**Crystals of space group R3m that contain antimony: formation energy, density and basal-plane lattice thermal conductivity at 300 K**

The table below lists the formation energy, density and basal-plane lattice thermal conductivity at 300 K of 18 crystals of space group R3m that contain antimony, calculated with r2SCAN in the unnamed plane-wave code.

| crystal | formation energy (eV/atom) | density (g/cm³) | basal-plane lattice thermal conductivity at 300 K (W/(m K)) |
|---|---|---|---|
| Al7Sb2As2P3 | -0.5162 | 3.4 | 34.71 |
| Al7Sb3As4 | -0.4343 | 4.0 | 41.70 |
| Ga5SbAs3P | -0.3876 | 5.2 | 26.53 |
| Al5Sb3P2 | -0.3733 | 3.6 | 31.07 |
| In4SbAs2P | -0.3177 | 5.4 | 14.14 |
| Al5Sb4As | -0.3161 | 4.1 | 42.20 |
| In5SbAsP3 | -0.3148 | 5.1 | 14.56 |
| In5Sb4As | -0.2576 | 5.6 | 11.74 |
| Al2Ga3Sb5 | -0.2457 | 5.0 | 37.66 |
| Al3GaInSb5 | -0.2411 | 4.8 | 22.55 |
| AlGa4Sb5 | -0.2384 | 5.2 | 34.18 |
| Al2In3Sb5 | -0.2366 | 5.1 | 15.58 |
| In5Sb3P2 | -0.2363 | 5.3 | 10.76 |
| Al2GaIn2Sb5 | -0.2293 | 5.1 | 16.70 |
| AlGaIn2Sb4 | -0.2233 | 5.3 | 15.75 |
| AlGa3InSb5 | -0.2221 | 5.3 | 18.27 |
| AlGa2In2Sb5 | -0.2178 | 5.3 | 15.01 |
| B5SbAs3P | -0.0250 | 5.1 | 299.47 |

On the whole, the basal-plane lattice thermal conductivity at 300 K runs against the density, with a higher density usually accompanied by a lower basal-plane lattice thermal conductivity at 300 K. This does not hold for B5SbAs3P and Al5Sb3P2. The density of B5SbAs3P is higher (5.1 g/cm³ against 3.6 g/cm³), while its basal-plane lattice thermal conductivity at 300 K is higher (299.47 W/(m K) against 31.07 W/(m K)). In the data for AlGa3InSb5 and In5SbAsP3, too, the tendency does not hold. The density is higher for AlGa3InSb5 (5.3 g/cm³) than for In5SbAsP3 (5.1 g/cm³), yet the basal-plane lattice thermal conductivity at 300 K of AlGa3InSb5 is higher, with 18.27 W/(m K) against 14.56 W/(m K). At 299.47 W/(m K), the basal-plane lattice thermal conductivity at 300 K of B5SbAs3P is the highest in the table, while In5Sb3P2 has the lowest, 10.76 W/(m K).